A comparison of surface energy and density of states near the Fermi level across films with (0001) faces

Using PBE in ABINIT, I worked out the surface energy and density of states near the Fermi level for 9 films with (0001) faces, and these calculated values make up the table below.

| crystal | crystal structure | film | surface energy (J/m²) | DOS within 0.2 eV of the Fermi level (states/eV per atom) |
|---|---|---|---|---|
| Rb3Bi(0001) | P6_3/mmc | 17.4 Å | 0.149 | 0.1 |
| In(0001) | R-3m | 9.8 Å | 0.331 | 0.5 |
| Pb(0001) | hcp | 8.8 Å | 0.344 | 1.0 |
| LiAg2(0001) | P-3m1 | 6.8 Å | 0.565 | 0.3 |
| Ag(0001) | hcp | 9.6 Å | 0.718 | 0.3 |
| Al2Cu(0001) | CdI2 type | 12.4 Å | 1.162 | 0.4 |
| Ti(0001) | hcp | 11.6 Å | 1.943 | 1.5 |
| Ir2Ru(0001) | CdI2 type | 20.1 Å | 2.049 | 1.0 |
| Ru(0001) | hcp | 4.3 Å | 2.520 | 1.4 |

Ti(0001) comes out with the highest density of states near the Fermi level in the table, 1.5 states/eV per atom, whilst Rb3Bi(0001) has the lowest density of states near the Fermi level, 0.1 states/eV per atom. The data suggest that the density of states near the Fermi level tends to increase with the surface energy, even if not every crystal follows this. One exception concerns Ag(0001) and In(0001). The surface energy is higher for Ag(0001) (0.718 J/m²) than for In(0001) (0.331 J/m²), while the density of states near the Fermi level of Ag(0001), at 0.3 states/eV per atom, is lower than that of In(0001), at 0.5 states/eV per atom.